The volume per atom and density given here for 9 crystals of space group P4/nmm were obtained by calculation, with PBEsol as the method and CP2K as the code. The mean atomic mass is taken from the chemical formula and does not depend on the calculations.

```
crystal	volume per atom (Å³)	mean atomic mass (u)	density (g/cm³)
KCdSb	31.7	91	4.78
KCuTe	26.6	77	4.80
LaClO	19.2	63	5.48
TiCd	18.5	80	7.20
ZrCoGe2	15.9	74	7.71
Bi	34.4	209	10.09
TaCrN	10.8	82	12.66
NiPtGe	13.7	109	13.21
TaNi	14.0	120	14.16
```

The largest volume per atom in this set belongs to Bi (34.4 Å³), and the smallest volume per atom belongs to TaCrN (10.8 Å³). Comparing the columns shows that a smaller volume per atom mostly accompanies a higher density, even if the pattern has exceptions. The comparison between Bi and LaClO departs from this pattern, since Bi has the higher density, 10.09 g/cm³ against 5.48 g/cm³, while its volume per atom is larger, 34.4 Å³ against 19.2 Å³. The atoms of Bi take up more room than those of LaClO, yet Bi is denser. The reason lies in their mass, since the mean atomic mass is 209 u for Bi and only 63 u for LaClO, and density follows from mass divided by volume per atom.